Listed are 13 crystals of three elements with their bulk modulus, density and minimum optical phonon frequency, as calculated with PET-OMat-S in UPET 0.3.1.

| crystal | bulk modulus (GPa) | density (g/cm³) | min. optical phonon at Γ (cm⁻¹) |
|---|---|---|---|
| SrAg2Se2 (P-3m1) | 49.04 | 6.05 | 44 |
| GaIn5As6 (Cm) | 49.75 | 5.29 | 42 |
| MnReS4 (P2/m) | 95.55 | 6.73 | 155 |
| Al5As2N3 (I-4m2) | 119.02 | 3.68 | 78 |
| ZrPdSi2 (P4/mmm) | 134.69 | 6.65 | 20 |
| Ni8Si5Ge3 (Pm) | 152.10 | 6.77 | 89 |
| Ag2RhIr (P3m1) | 158.27 | 13.39 | 53 |
| B3P2N (P3m1) | 186.57 | 3.05 | 201 |
| CrRu3Si4 (R3) | 192.32 | 7.44 | 146 |
| MnFe3Co2 (Cmmm) | 192.63 | 8.30 | 136 |
| HfW5Si9 (Fmm2) | 201.22 | 10.38 | 45 |
| TiTaRe2 (P4mm) | 241.65 | 15.66 | 115 |
| NbMoN2 (Pmm2) | 340.71 | 8.48 | 189 |

The bulk modulus is highest for NbMoN2, at 340.71 GPa, and lowest for SrAg2Se2, at 49.04 GPa. Where the bulk modulus is higher, the density is mostly higher as well. B3P2N departs from this. Its bulk modulus is higher than that of MnReS4 (186.57 GPa against 95.55 GPa), yet its density is lower (3.05 g/cm³ against 6.73 g/cm³). MnFe3Co2 is a further exception: its bulk modulus is higher than that of Ag2RhIr (192.63 GPa against 158.27 GPa), yet its density is lower (8.30 g/cm³ against 13.39 g/cm³).